This table holds the calculated effective electron mass and formation energy of 10 crystals that contain chlorine. The calculations were done in VASP at the PBE+D3(BJ) level. Keep in mind that the mean atomic mass comes from the chemical formula, not from the calculations.

```json
[
  {"crystal": "BiTeCl (P6_3mc)", "mean atomic mass (u)": 124.01, "electron mass (mₑ)": 0.20, "formation energy (eV/atom)": -0.631},
  {"crystal": "CuBiPCl (P3m1)", "mean atomic mass (u)": 84.74, "electron mass (mₑ)": 0.28, "formation energy (eV/atom)": -0.188},
  {"crystal": "Li4I3Cl (P3m1)", "mean atomic mass (u)": 55.49, "electron mass (mₑ)": 0.39, "formation energy (eV/atom)": -1.528},
  {"crystal": "AuBiCl4 (Cmmm)", "mean atomic mass (u)": 91.29, "electron mass (mₑ)": 0.45, "formation energy (eV/atom)": -0.659},
  {"crystal": "AlInAg2Cl8 (P-1)", "mean atomic mass (u)": 53.43, "electron mass (mₑ)": 0.58, "formation energy (eV/atom)": -1.082},
  {"crystal": "CaMgCl4 (C2/m)", "mean atomic mass (u)": 34.36, "electron mass (mₑ)": 0.67, "formation energy (eV/atom)": -2.237},
  {"crystal": "MgB2Cl8 (P-3m1)", "mean atomic mass (u)": 29.96, "electron mass (mₑ)": 0.74, "formation energy (eV/atom)": -1.102},
  {"crystal": "ScGaCl6 (R3)", "mean atomic mass (u)": 40.92, "electron mass (mₑ)": 1.67, "formation energy (eV/atom)": -1.702},
  {"crystal": "Nb2Br5Cl3 (Cm)", "mean atomic mass (u)": 69.17, "electron mass (mₑ)": 1.91, "formation energy (eV/atom)": -1.213},
  {"crystal": "SbI3Cl3F5 (P1)", "mean atomic mass (u)": 58.65, "electron mass (mₑ)": 2.14, "formation energy (eV/atom)": -1.259}
]
```

The formation energy is highest for CuBiPCl (-0.188 eV/atom) and lowest for CaMgCl4 (-2.237 eV/atom). On the whole, a higher formation energy tends to come with a higher mean atomic mass.

MgB2Cl8 and Li4I3Cl go against this tendency. With a formation energy of -1.102 eV/atom, MgB2Cl8 is above Li4I3Cl (-1.528 eV/atom), while the mean atomic mass of MgB2Cl8, 29.96 u, is lower than that of Li4I3Cl, 55.49 u. Among the entries, 3 crystals contain bismuth. Their formation energy averages -0.493 eV/atom, and that of the other crystals -1.446 eV/atom.